Calculated lattice parameter a and density of crystals of space group P4/nmm that contain bismuth

For 11 crystals of space group P4/nmm that contain bismuth, the lattice parameter a and density are given in the following table. The values were obtained from calculations with PET-MAD-S 1.6 in UPET 0.3.1.

| crystal | a (Å) | density (g/cm³) |
|---|---|---|
| KZnBi | 4.763 | 5.66 |
| CuBiTeO | 4.014 | 8.79 |
| BaCdBiF | 4.647 | 7.35 |
| CuBiSeO | 3.913 | 8.77 |
| CaCdBiF | 4.374 | 6.94 |
| NaMgBi | 4.716 | 4.91 |
| CaZnBiF | 4.203 | 6.59 |
| KMgBi | 4.896 | 4.50 |
| CuBiSO | 3.868 | 8.27 |
| CaMgBiF | 4.392 | 5.43 |
| NaZnBi | 4.548 | 6.42 |

When the crystals are compared in pairs, the one with the higher density usually has the smaller lattice parameter a. An exception to this tendency is formed by CuBiTeO and CuBiSO. The density of CuBiTeO is higher (8.79 g/cm³ against 8.27 g/cm³), yet its lattice parameter a (4.014 Å) is larger than that of CuBiSO (3.868 Å).